### Young's modulus, lattice parameter a and elastic constant C33 of crystals of space group P-6m2 that contain carbon, a worked exercise

We begin with a table of 6 crystals of space group P-6m2 that contain carbon, giving the Young's modulus, lattice parameter a and elastic constant C33 of each as calculated with rev-vdW-DF2 in the program VASP.

| crystal | Young's modulus (GPa) | a (Å) | C33 (GPa) |
|---|---|---|---|
| ZrSiC2 | 98 | 3.51 | 187.33 |
| SiPbC2 | 63 | 3.48 | 24.97 |
| GeSiC2 | 129 | 3.17 | 27.37 |
| SiSnC2 | 91 | 3.39 | 25.90 |
| GePbC2 | 83 | 3.53 | 24.34 |
| TiSiC2 | 142 | 3.32 | 182.44 |

At one end of the range of elastic constants C33 stands ZrSiC2, with 187.33 GPa. At the other end is GePbC2, with 24.34 GPa. The Young's modulus and the elastic constant C33 broadly rise together: the crystals with a higher Young's modulus are, for the most part, those with a higher elastic constant C33. This does not hold for every pair. Although the Young's modulus of GeSiC2 (129 GPa) is higher than that of ZrSiC2 (98 GPa), the elastic constant C33 of GeSiC2 is lower: 27.37 GPa against 187.33 GPa.